**Results for single layers: net spin moment per atom, ionisation energy and electron affinity**

For 8 single layers, the net spin moment per atom, ionisation energy and electron affinity were calculated with PBEsol, using VASP. The values are collected below.

```
crystal    net moment per atom (μB)  ionisation energy (eV)  electron affinity (eV)
MoCl3                         0.250                    5.22                    4.82
AlFeP2S6                      0.300                    4.43                    4.32
Na2ReBr6                      0.333                    6.21                    5.18
Cr2AsPS8                      0.500                    5.68                    5.61
CrPS4                         0.500                    5.64                    4.99
MnGeP2Se6                     0.500                    4.96                    4.44
TiMnCl6                       0.625                    6.23                    5.59
MnBiSbTe4                     0.714                    4.49                    4.14
```

The electron affinity is largest for Cr2AsPS8 (5.61 eV) and smallest for MnBiSbTe4 (4.14 eV). On the whole, the ionisation energy rises with the electron affinity: where the electron affinity is larger, the ionisation energy tends to be higher too. This does not hold for AlFeP2S6 against MnBiSbTe4. With 4.32 eV its electron affinity is larger than the 4.14 eV of MnBiSbTe4, but its ionisation energy is lower: 4.43 eV compared with 4.49 eV.